Calculated volume per atom, density and band gap, crystals of space group P-3m1 that contain selenium

The following table holds volume per atom, density and band gap of 9 crystals of space group P-3m1 that contain selenium, as computed with r2SCAN+D3(BJ) in the unnamed plane-wave code. The mean atomic mass is not a calculated result. It follows directly from the formula.

| crystal | mean atomic mass (u) | volume per atom (Å³) | density (g/cm³) | band gap (eV) |
|---|---|---|---|---|
| MoSeS | 69 | 19.14 | 6.0 | 0.64 |
| PdTeSe | 104 | 22.10 | 7.8 | 0.00 |
| PtTeSe | 134 | 22.49 | 9.9 | 0.00 |
| Sn2SeS3 | 69 | 23.87 | 4.8 | 1.52 |
| Al2Cd2Se5 | 75 | 24.26 | 5.1 | 1.08 |
| Zr3PtSe8 | 92 | 24.55 | 6.2 | 0.51 |
| Zr2Se3S | 75 | 24.85 | 5.0 | 0.15 |
| In2Se3 | 93 | 25.86 | 6.0 | 0.31 |
| Zr2Te3Se | 107 | 29.72 | 6.0 | 0.00 |

The density is highest for PtTeSe (9.9 g/cm³) and lowest for Sn2SeS3 (4.8 g/cm³). The mean atomic mass and the density tend to rise together here: a higher mean atomic mass usually comes with a higher density. Not every pair follows the pattern. For Al2Cd2Se5 and MoSeS, the mean atomic masses are 75 u and 69 u, so Al2Cd2Se5 has the higher mean atomic mass, yet the densities are 5.1 g/cm³ and 6.0 g/cm³, and the density of Al2Cd2Se5 is the lower one. Although the atoms of Al2Cd2Se5 are heavier than those of MoSeS, Al2Cd2Se5 has the lower density. The reason is the volume per atom: 24.26 Å³ for Al2Cd2Se5 against 19.14 Å³ for MoSeS. Density is the mean atomic mass divided by that volume. For the 3 entries that contain tellurium, the mean density comes to 7.9 g/cm³. The other entries give 5.5 g/cm³.